## Results for crystals of three elements: longitudinal speed of sound, Grüneisen parameter and formation energy

This entry records longitudinal speed of sound, Grüneisen parameter and formation energy of 6 crystals of three elements. The values were calculated with PBEsol, using VASP.

| crystal | structure | longitudinal speed of sound (km/s) | Grüneisen parameter at 300 K | formation energy (eV/atom) |
|---|---|---|---|---|
| SrCa3O4 | Pm-3m | 7.3 | 1.73 | -2.97 |
| Na4HF3 | Pm-3m | 5.7 | 1.52 | -2.09 |
| BaPdAs | P-6m2 | 3.8 | 1.37 | -0.95 |
| Hf3TiB8 | P6/mmm | 7.9 | 1.36 | -1.09 |
| PdAsS | P2_13 | 5.1 | 1.32 | -0.42 |
| Si4Ge3C | P-43m | 6.9 | 0.58 | 0.20 |

The Grüneisen parameter ranged from 0.58 for Si4Ge3C to 1.73 for SrCa3O4. A tendency showed between formation energy and Grüneisen parameter: as one rose, the other mostly fell. The comparison of BaPdAs with Hf3TiB8 ran the other way. With -0.95 eV/atom against -1.09 eV/atom, BaPdAs had the higher formation energy, yet its Grüneisen parameter of 1.37 was larger than the 1.36 of Hf3TiB8.